Data set on crystals that contain niobium, with density and bulk modulus

This entry records density and bulk modulus of 18 crystals that contain niobium. The values were calculated with PET-OMat-S, using UPET 0.3.1. Mean atomic masses were taken from the formulas and were not a result of the calculations.

```
crystal	structure	density (g/cm³)	bulk modulus (GPa)	mean atomic mass (u)
Ti2NbVO8	C222	4.111	169.69	31
NaLiNbO2	Cm	3.959	72.26	31
ZrNbO4	P-4m2	6.087	163.05	41
TiNb2CN2	P-3m1	7.059	267.46	46
Nb2MoSi6	Immm	5.758	174.52	50
Nb4BP2N	P-3m1	6.809	200.07	57
TiTaNbN3	P-62m	8.979	265.28	61
NbAl2Co8W	P3m1	9.219	201.25	67
HfNb2CN2	C2/m	9.742	265.30	67
ZrTaNbN3	Amm2	10.050	296.44	68
HfNb5B4	P4/m	8.698	226.78	69
Ta2Nb3N5	C2	10.679	329.91	71
Nb3V3GeSn	Pmm2	7.841	147.23	78
Ta2NbC3	P-6m2	10.234	232.33	82
Ta2NbMoC3	Pm	11.392	264.88	84
BaNbMnAs2	I-4m2	6.291	55.63	87
NbMnSn2	P2_1	8.167	84.67	96
Nb2WMo3	Cmm2	10.943	225.97	110
```

Of the crystals listed, Ta2Nb3N5 had the highest bulk modulus, 329.91 GPa, and BaNbMnAs2 the lowest bulk modulus, 55.63 GPa. A tendency showed between density and bulk modulus: the two mostly rose together. Nb2WMo3 and TiNb2CN2 did not fit the tendency. Nb2WMo3 had the higher density, 10.943 g/cm³ against 7.059 g/cm³, and still the lower bulk modulus, 225.97 GPa against 267.46 GPa. Averaged over the 5 crystals that contain tantalum, the bulk modulus was 277.77 GPa. For the rest it was 173.38 GPa.